### Table: electronic permittivity, birefringence, minimum optical phonon frequency and effective electron mass for crystals that contain oxygen

The electronic permittivity, birefringence, minimum optical phonon frequency and effective electron mass of 9 crystals that contain oxygen follow, all computed in VASP with LDA.

| crystal | structure | electronic relative permittivity | birefringence, extraordinary less ordinary index | min. optical phonon at Γ (cm⁻¹) | electron mass (mₑ) |
|---|---|---|---|---|---|
| Sr3P2O8 | R-3m | 3.238 | 0.0114 | 55 | 0.45 |
| SiO2 | P3_221 | 2.530 | 0.0107 | 128 | 0.49 |
| LaLuO3 | P3m1 | 4.634 | -0.0303 | 104 | 1.14 |
| Ga2O3 | R-3c | 4.250 | -0.0316 | 161 | 0.25 |
| LaYO3 | P3m1 | 4.730 | -0.0346 | 124 | 0.96 |
| LaYAl2O6 | R32 | 4.480 | -0.0355 | -91 | 1.21 |
| AlIn3O6 | R3 | 4.465 | -0.0594 | 138 | 0.22 |
| YAlO3 | P3m1 | 4.112 | -0.0794 | 147 | 0.39 |
| KLaO2 | R-3m | 3.784 | -0.2097 | 95 | 0.77 |

Across the table, effective electron masses and minimum optical phonon frequencies mostly move in opposite directions. Exceptions exist, among them LaYO3 and Sr3P2O8. The effective electron mass of LaYO3 is larger (0.96 mₑ versus 0.45 mₑ), while its minimum optical phonon frequency is higher (124 cm⁻¹ versus 55 cm⁻¹). The largest effective electron mass belongs to LaYAl2O6 (1.21 mₑ), the smallest to AlIn3O6 (0.22 mₑ). Negative entries in the table mark imaginary frequencies. They show that this form of the structure is not stable.